# Volume per atom and net spin moment per atom of crystals of space group P-62m that contain nickel

Below you'll find 9 crystals of space group P-62m that contain nickel with their volume per atom and net spin moment per atom. These are calculated values. The method was PBE, run in VASP 6.6.1. Mean atomic mass needs no calculation here. The formula alone gives it. With PBE, volumes usually come out slightly too large. The densities come out slightly too low as a result.

```
crystal       mean atomic mass (u)  volume per atom (Å³)  net moment per atom (μB)
Ba2La3Ni3Si4                 81.65                 24.96                      0.00
La3Zn12Ni2Cu                 76.79                 17.99                      0.00
LaGa2Ni3                     75.74                 16.07                      0.00
MnNiP                        48.20                 11.42                      0.79
CrFeNi2P2                    47.86                 11.25                      0.55
ZrCrNi2B2                    47.04                 10.82                      0.20
HfCrNi2B2                    61.58                 10.65                      0.19
TiCrNi2B2                    39.81                  9.86                      0.16
Fe9Ni3C5                     43.46                  9.13                      0.88
```

Mean atomic mass and net spin moment per atom mostly move in opposite directions. Where the mean atomic mass is higher, the net spin moment per atom is usually smaller. Compare MnNiP with TiCrNi2B2. MnNiP has the higher mean atomic mass of the two, 48.20 u against 39.81 u. Its net spin moment per atom is still larger, 0.79 μB against 0.16 μB. Moving one element down its group, we get TiCrNi2B2 0.16 μB, ZrCrNi2B2 0.20 μB, HfCrNi2B2 0.19 μB. The net spin moment per atom neither rises nor falls throughout. For the 3 crystals that contain lanthanum, I get a mean net spin moment per atom of 0.00 μB. The remaining ones give 0.46 μB.